Crystals of four elements: computed effective electron mass, minimum direct gap and effective hole mass

Below you will find effective electron mass, minimum direct gap and effective hole mass of 8 crystals of four elements. The numbers come from RPBE calculations run in SIESTA. The geometries were taken as relaxed with r2SCAN, a different method from the one used for these results. Mean atomic mass is listed for reference only. It comes from the formula, not from the calculations.

```
crystal	mean atomic mass (u)	electron mass (mₑ)	minimum direct gap (eV)	hole mass (mₑ)
LaTiNO2 (Pmma)	47	0.470	0.827	0.5
HfTiPb2O6 (I4mm)	74	0.905	2.668	0.5
Zn2Cd3HgS6 (Cm)	72	0.147	1.296	0.4
LaYSc2O6 (P-3m1)	41	0.983	3.316	1.7
SrZn2AsP (P4mm)	65	0.187	0.508	0.3
LaHfNO2 (Pmma)	73	0.586	1.416	0.6
SrMg2AsP (P4mm)	48	0.321	1.787	0.6
MgZn4CdO6 (Cm)	41	0.185	0.974	0.6
```

In most cases a larger minimum direct gap goes along with a larger effective electron mass. Zn2Cd3HgS6 and LaTiNO2 are a case where it does not hold. Zn2Cd3HgS6 has 1.296 eV for minimum direct gap and LaTiNO2 has 0.827 eV, yet the effective electron mass of Zn2Cd3HgS6 is smaller, at 0.147 mₑ against 0.470 mₑ.

LaYSc2O6 comes out on top for effective electron mass with 0.983 mₑ, while Zn2Cd3HgS6 sits at the bottom with 0.147 mₑ. Averaged over the 3 crystals that contain zinc, the effective electron mass is 0.173 mₑ. The others average 0.653 mₑ.